# Calculated outward shift of the neighbours and maximum shift of a host atom of point defects in crystals that contain tungsten

This section reports the outward shift of the neighbours and maximum shift of a host atom of 16 point defects in crystals that contain tungsten. The values were calculated with UPET 0.3.1, using PET-OMAD-S+D3(BJ).

\begin{tabular}{lrrrr}
\hline
crystal & crystal structure & defect & mean outward shift of neighbours (Å) & max. shift of a host atom (Å) \\
\hline
W2SeS3 & P3m1 & Se-on-W antisite (next to 6 S), cell of 24 atoms & 0.1 & 0.119 \\
W2Mo2TeSe7 & P3m1 & W vacancy (site 2 of 2), cell of 35 atoms & -0.1 & 0.088 \\
WMoS4 & P-3m1 & W vacancy, cell of 47 atoms & 0.0 & 0.066 \\
W3MoSe2S6 & Cm & S-on-Se antisite (next to 3 W), cell of 36 atoms & 0.0 & 0.028 \\
W3MoTe2Se6 & Pm & Se-on-Te antisite (next to 3 W), cell of 24 atoms & 0.0 & 0.035 \\
W3MoSe6S2 & P3m1 & Mo-on-W antisite (site 3 of 3), cell of 36 atoms & 0.0 & 0.009 \\
W3MoS8 & Imm2 & S vacancy (site 2 of 4), cell of 23 atoms & 0.0 & 0.039 \\
WMoSe4 & P-3m1 & Se-on-W antisite, cell of 36 atoms & 0.1 & 0.151 \\
W4TeSe7 & Cm & W vacancy (site 1 of 4), cell of 23 atoms & -0.1 & 0.105 \\
WS2 & P6\_3/mmc & W vacancy, cell of 23 atoms & 0.0 & 0.069 \\
W4Se7S & P3m1 & S-on-Se antisite (site 6 of 7), cell of 36 atoms & 0.0 & 0.036 \\
W4Te3Se5 & P3m1 & Se-on-W antisite (site 4 of 4), cell of 36 atoms & 0.1 & 0.248 \\
WSeS & – & W vacancy, sheet, cell of 35 atoms & -0.1 & 0.070 \\
WMo3S8 & P-6m2 & W-on-Mo antisite (site 2 of 2), cell of 48 atoms & 0.0 & 0.004 \\
W2Se3S & P3m1 & S-on-Se antisite (site 3 of 3), cell of 24 atoms & 0.0 & 0.021 \\
WMoSe2S2 & P3m1 & W-on-Mo antisite, cell of 24 atoms & 0.0 & 0.006 \\
\hline
\end{tabular}

The maximum shifts of a host atom and outward shifts of the neighbours in the table show no consistent connection. For the W vacancy in WS2 and the W vacancy in WSeS, the maximum shifts of a host atom agree closely (0.069 Å and 0.070 Å), while the outward shift of the neighbours is 0.0 Å for the first and -0.1 Å for the second. The smallest maximum shift of a host atom was calculated for the W-on-Mo antisite in WMo3S8, 0.004 Å, whereas the Se-on-W antisite in W4Te3Se5 reaches the largest maximum shift of a host atom in the set, 0.248 Å.